**Volumes per atom across crystals of two elements**

This table covers 18 crystals of two elements. It shows volumes per atom. These were computed with MS-PBEl, using VASP 6.6.1. Mean atomic mass comes from the formula alone. No calculation is needed.

```
crystal               volume per atom (Å³)  mean atomic mass (u)
BeO (zinc blende)                      7.0                    13
NbS (P6_3/mmc)                        18.8                    62
TaAl3 (I4/mmm)                        15.8                    65
ZrO2 (P4_2/nmc)                       11.5                    41
TaB (rock salt)                       12.0                    96
Al2Ni (antifluorite)                  15.1                    38
HgSe (zinc blende)                    29.9                   140
AuSi4 (Ccce)                          15.9                    62
BeS (zinc blende)                     14.6                    21
GaSb (zinc blende)                    29.4                    96
HgTe (zinc blende)                    35.2                   164
GaP (zinc blende)                     20.7                    50
AuSn4 (Ccce)                          25.2                   134
InSb (wurtzite)                       35.5                   118
SnO2 (fluorite)                       11.1                    50
VMo (CsCl type)                       14.3                    73
Al2Co (antifluorite)                  14.8                    38
BAs (zinc blende)                     13.9                    43
```

InSb has the largest volume per atom, at 35.5 Å³. BeO has the smallest, at 7.0 Å³. Mean atomic mass and volume per atom tend to go together. Where the mean atomic mass is higher, the volume per atom is usually larger too. Compare TaB with GaP. TaB has the higher mean atomic mass: 96 u against 50 u. Its volume per atom is smaller, though: 12.0 Å³ against 20.7 Å³. SnO2 and BeS are another exception. The mean atomic mass of SnO2 is higher, 50 u against 21 u. Yet its volume per atom is smaller: 11.1 Å³ against 14.6 Å³. For the 3 crystals that contain oxygen, the mean volume per atom comes to 9.9 Å³. For all other crystals, it comes to 20.7 Å³.